### Table of ionisation energy, minimum direct gap and electron affinity for films that contain oxygen

The ionisation energy, minimum direct gap and electron affinity listed here for 7 films that contain oxygen are calculated values (r2SCAN, GPAW 26.7.0). Relaxation of the structures had been done earlier, with PBEsol.

```
crystal        crystal structure                     film  ionisation energy (eV)  minimum direct gap (eV)  electron affinity (eV)
Zn2Cd3O5(001)                  –  12 Å, Zn at the surface                   6.044                    1.328                    5.71
In2O3(0001)                 R-3c                    9.7 Å                   6.805                    1.943                    4.86
TiSiO4(001)                 P2/c                    8.9 Å                   6.211                    2.279                    4.15
BiVO4(001)                I4_1/a                   11.6 Å                   7.460                    2.349                    5.12
HfTiO4(100)                I-4m2                    5.8 Å                   6.928                    3.319                    3.88
Lu2O3(0001)                P-3m1                   11.4 Å                   6.727                    4.387                    2.45
Y3GaO6(0001)                   –  10 Å, Ga at the surface                   6.681                    4.549                    2.18
```

In this table, a larger minimum direct gap usually comes with a smaller electron affinity. The tendency fails for BiVO4(001) compared with In2O3(0001). Its minimum direct gap is larger (2.349 eV against 1.943 eV), but its electron affinity is larger (5.12 eV against 4.86 eV).